Crystals that contain aluminium: band gaps

Calculated band gaps are given for 14 crystals that contain aluminium, using PBE0 as implemented in VASP. The structures used here come from relaxations with PBE. Mean atomic mass is derived from composition, not from the calculations.

```
crystal        structure  mean atomic mass (u)  band gap (eV)
Al5BN6                R3                    19          6.383
ScAlMgO4             R3m                    23          6.615
Mg6Al3BS12            Pm                    28          4.564
Sc2AlGaN4             Cm                    30          2.929
YAlO3           P6_3/mmc                    33          5.934
Al3In2BN6           P3m1                    34          1.802
AlGa2N3            P-3m1                    35          3.493
Mg2TaAlO6         P4/mmm                    35          3.878
Y3ScAl6In2N12       P31m                    36          3.684
LaScAlBiO6            R3                    52          4.249
Al2SbP             P-4m2                    52          1.951
Al3SbAs2            Imm2                    59          2.444
Al3GaSe6              R3                    62          1.900
Al4In2Sb4AsP        P3m1                    78          0.780
```

With 6.615 eV, the band gap of ScAlMgO4 is the largest in the set. At the other end, Al4In2Sb4AsP has 0.780 eV. A higher mean atomic mass mostly goes with a smaller band gap, though not in every case.

An exception is LaScAlBiO6, whose mean atomic mass of 52 u exceeds that of Al3In2BN6 (34 u), yet whose band gap (4.249 eV) is larger than that of Al3In2BN6 (1.802 eV). The trend is also broken by Mg2TaAlO6, whose mean atomic mass (35 u) is higher than that of Sc2AlGaN4 (30 u) but whose band gap (3.878 eV) is larger than the 2.929 eV found for Sc2AlGaN4. On average, band gap is 1.725 eV for the 3 crystals that contain antimony and 4.130 eV for the rest.